**Computed volume per atom and formation energy of selected crystals of space group P3m1 that contain selenium**

The following table summarises volume per atom and formation energy for 11 crystals of space group P3m1 that contain selenium. The values were computed in CP2K at the PBE+D4 level.

\begin{tabular}{lrr}
\hline
crystal & volume per atom (Å³) & formation energy (eV/atom) \\
\hline
ZnCd5Se3S3 & 26.2 & -0.6390 \\
Zn3HgSe2S2 & 22.8 & -0.6300 \\
Al4TeSe2S & 25.1 & -0.6162 \\
GaInSeS & 25.1 & -0.5790 \\
In2Se2S & 24.7 & -0.5506 \\
Cd2HgSeS2 & 26.9 & -0.4932 \\
AlGaTeSe & 27.3 & -0.4845 \\
In4TeSe2S & 30.2 & -0.4582 \\
Zn5HgTe4Se2 & 27.6 & -0.3866 \\
GaTlSeS & 25.7 & -0.3691 \\
Cd5HgTe4Se2 & 32.9 & -0.3511 \\
\hline
\end{tabular}

For Cd5HgTe4Se2, a volume per atom of 32.9 Å³ is obtained, the largest in the table. The smallest, 22.8 Å³, is obtained for Zn3HgSe2S2. A higher formation energy mostly goes with a larger volume per atom. One departure from this is found for In2Se2S compared with ZnCd5Se3S3. The formation energy is higher for In2Se2S (−0.5506 eV/atom against −0.6390 eV/atom), but the volume per atom is smaller (24.7 Å³ against 26.2 Å³). Likewise, the tendency is not followed by GaTlSeS and AlGaTeSe. A higher formation energy is found for GaTlSeS than for AlGaTeSe (−0.3691 eV/atom and −0.4845 eV/atom, respectively), while the volume per atom of GaTlSeS, at 25.7 Å³, is smaller than that of AlGaTeSe, at 27.3 Å³. Averaged over the 8 crystals that contain sulfur, the volume per atom is 25.8 Å³. For the remaining crystals the average is 29.3 Å³.